Table of maximum zone-centre phonon frequency without LO shift, shear modulus and density for crystals that contain zinc

Below are 17 crystals that contain zinc with their maximum zone-centre phonon frequency without LO shift, shear modulus and density. The values come from calculations with r2SCAN, run in the unnamed code. The mean atomic mass is not a calculated result. It follows from the formula.

```
crystal        structure  max. phonon at Γ, no LO shift (cm⁻¹)  shear modulus (GPa)  mean atomic mass (u)  density (g/cm³)
Y3ZnN              Pm-3m                                 381.1                65.33                 69.22             5.31
ZnSnO3              C2/m                                 690.2                50.78                 46.42             6.32
ZnWO3               C2/m                                 772.9                49.09                 59.44             8.74
Zn2SiGeAs4           I-4                                 384.2                46.09                 66.40             5.01
ZnNi2Ge          Heusler                                 218.7                41.17                 63.85             8.99
MgZnO2              Cmmm                                 601.5                36.01                 30.42             4.10
ZnTe2O5             Pbcn                                 797.0                32.06                 50.07             5.68
Zn3TeSeS            P3m1                                 325.7                29.12                 72.46             5.12
Zn2CdO3           P6_3mc                                 581.7                28.90                 48.53             6.12
MgZnHgO3            P3m1                                 597.5                24.96                 56.38             6.99
Zn2Ge       antifluorite                                 163.0                21.66                 67.80             6.38
Zn2Hg2SeS3          P3m1                                 325.6                21.40                 88.39             6.28
Zn3CdTe3Se          P3m1                                 199.8                21.15                 96.29             5.58
Zn2CdTe3          P6_3mc                                 196.1                19.74                104.33             5.64
K2ZnCdSb2          P-6m2                                 193.2                17.87                 83.25             4.17
ZnAg2SnS4            I-4                                 339.6                17.05                 66.01             4.77
ZnHg2Te3            Imm2                                 170.5                16.58                141.56             7.13
```

The shear modulus is highest for Y3ZnN (65.33 GPa) and lowest for ZnHg2Te3 (16.58 GPa). The shear modulus and the maximum zone-centre phonon frequency without LO shift tend to rise together. A higher shear modulus mostly goes with a higher maximum zone-centre phonon frequency without LO shift. One exception is Y3ZnN. It has a higher shear modulus than ZnTe2O5 (65.33 GPa against 32.06 GPa), but a lower maximum zone-centre phonon frequency without LO shift (381.1 cm⁻¹ against 797.0 cm⁻¹). The mean shear modulus is 20.98 GPa for the crystals that contain mercury. There are 3 of them. The mean for all other crystals is 34.00 GPa. Compare Zn3TeSeS (shear modulus 29.12 GPa) with Zn2CdO3 (shear modulus 28.90 GPa). The shear modulus is nearly the same. The maximum zone-centre phonon frequency without LO shift is not: 325.7 cm⁻¹ against 581.7 cm⁻¹.